Here you will find 9 crystals of space group P6_3mc, each with its elastic constant C13, minimum optical phonon frequency and shear modulus as calculated in VASP 6.6.1 at the PBEsol level.

| crystal | C13 (GPa) | min. optical phonon at Γ (cm⁻¹) | shear modulus (GPa) |
|---|---|---|---|
| KSnBi | 12.89 | 30.2 | 12 |
| NaCdP | 5.89 | 26.6 | 16 |
| Zn2HgTe3 | 28.49 | 17.8 | 19 |
| CaAlPO | 49.61 | 96.6 | 47 |
| HfSiC2 | 127.69 | 45.8 | 56 |
| SiGe | 31.23 | 51.6 | 57 |
| NbAlC2 | 118.89 | 101.5 | 59 |
| VAlC2 | 113.54 | 116.8 | 62 |
| TaAlC2 | 125.47 | 77.5 | 63 |

Of all the crystals listed, VAlC2 comes out with the highest minimum optical phonon frequency (116.8 cm⁻¹), while Zn2HgTe3 has the lowest (17.8 cm⁻¹). A higher shear modulus tends to come with a higher minimum optical phonon frequency in this table. It does not hold for Zn2HgTe3 and KSnBi. Here the crystal with the higher shear modulus, Zn2HgTe3 (19 GPa against 12 GPa), is also the one whose minimum optical phonon frequency is lower (17.8 cm⁻¹ against 30.2 cm⁻¹). In the series VAlC2 116.8 cm⁻¹, NbAlC2 101.5 cm⁻¹, TaAlC2 77.5 cm⁻¹, only one element changes, moving down its group, and the minimum optical phonon frequency goes down at every step.